### Oxygen interstitials compared by gap between filled and empty levels and maximum shift of a host atom

The table below lists the gap between filled and empty levels and maximum shift of a host atom of 13 oxygen interstitials, calculated with PBEsol in GPAW 26.7.0.

<table>
<tr><th>crystal</th><th>crystal structure</th><th>defect</th><th>gap between filled and empty levels (eV)</th><th>max. shift of a host atom (Å)</th></tr>
<tr><td>NbAlO4</td><td>I-4m2</td><td>O interstitial, cell of 31 atoms</td><td>1.61</td><td>0.22</td></tr>
<tr><td>ScInSi2O7</td><td>C2</td><td>O interstitial, cell of 34 atoms</td><td>3.31</td><td>0.41</td></tr>
<tr><td>Si</td><td>diamond</td><td>O interstitial, cell of 33 atoms</td><td>0.44</td><td>0.41</td></tr>
<tr><td>Ge</td><td>P6_3/mmc</td><td>O interstitial, +1.2% biaxial strain in the (0001) plane, cell of 37 atoms</td><td>0.00</td><td>0.42</td></tr>
<tr><td>Si3Ge</td><td>P-4m2</td><td>O interstitial, cell of 33 atoms</td><td>0.50</td><td>0.43</td></tr>
<tr><td>SiGe</td><td>Cm</td><td>O interstitial, cell of 33 atoms</td><td>0.48</td><td>0.43</td></tr>
<tr><td>Si2Ge5</td><td>C2/m</td><td>O interstitial, cell of 29 atoms</td><td>0.33</td><td>0.44</td></tr>
<tr><td>GeO2</td><td>P3_221</td><td>O interstitial, cell of 28 atoms</td><td>2.26</td><td>0.53</td></tr>
<tr><td>Ge2N2O</td><td>Cmc2_1</td><td>O interstitial, cell of 31 atoms</td><td>2.19</td><td>0.54</td></tr>
<tr><td>Si3Ge5</td><td>P3m1</td><td>O interstitial, cell of 49 atoms</td><td>0.13</td><td>0.59</td></tr>
<tr><td>SiGe5N8</td><td>I-4</td><td>O interstitial, cell of 29 atoms</td><td>1.83</td><td>0.60</td></tr>
<tr><td>Bi2SeO2</td><td>I4/mmm</td><td>O interstitial, cell of 26 atoms</td><td>0.29</td><td>0.62</td></tr>
<tr><td>SiGeO4</td><td>C222_1</td><td>O interstitial, cell of 25 atoms</td><td>3.30</td><td>0.87</td></tr>
</table>

Sorting by maximum shift of a host atom does not bring the gaps between filled and empty levels into any recognisable pattern. Averaged over the 6 crystals that contain oxygen, the gap between filled and empty levels is 2.16 eV, against 0.53 eV for the rest. Of all entries, the O interstitial in ScInSi2O7 has the largest gap between filled and empty levels at 3.31 eV, while the O interstitial in Ge has the smallest at 0.00 eV. With a maximum shift of a host atom of 0.59 Å for the O interstitial in Si3Ge5 and 0.60 Å for the O interstitial in SiGe5N8, the two are close in maximum shift of a host atom. Their gaps between filled and empty levels, 0.13 eV and 1.83 eV, are not.